The table below lists the maximum gap near the Fermi level, change in volume per atom and maximum atomic spin moment of 6 palladium-doped crystals, as calculated with PBEsol in the unnamed code.

| crystal | crystal structure | defect | max. gap near the Fermi level (eV) | change in volume (%) | max. spin moment of an atom (μB) |
|---|---|---|---|---|---|
| Ta2O5 | Cmmm | Pd-doped, cell of 28 atoms | 0.95 | −0.711 | 0.21 |
| In2O3 | R-3c | Pd-doped, cell of 30 atoms | 0.77 | −0.810 | 0.49 |
| Si3N4 | P6_3/m | Pd-doped, cell of 42 atoms | 2.50 | 1.432 | 0.63 |
| ZnS | zinc blende | Pd-doped, cell of 32 atoms | 1.32 | 0.281 | 0.76 |
| CdS | zinc blende | Pd-doped, cell of 32 atoms | 0.28 | −1.239 | 0.79 |
| CaF2 | fluorite | Pd-doped, cell of 24 atoms | 3.43 | 0.001 | 1.44 |

A broad positive relation between maximum gap near the Fermi level and change in volume per atom is observed: a larger maximum gap near the Fermi level mostly goes with a larger change in volume per atom. Compare Pd-doped CaF2 and Pd-doped Si3N4: the maximum gap near the Fermi level is larger for Pd-doped CaF2 (3.43 eV against 2.50 eV), whereas the change in volume per atom of Pd-doped CaF2 is smaller (0.001 % against 1.432 %). This does not follow the tendency. The changes in volume per atom range from −1.239 % for Pd-doped CdS to 1.432 % for Pd-doped Si3N4.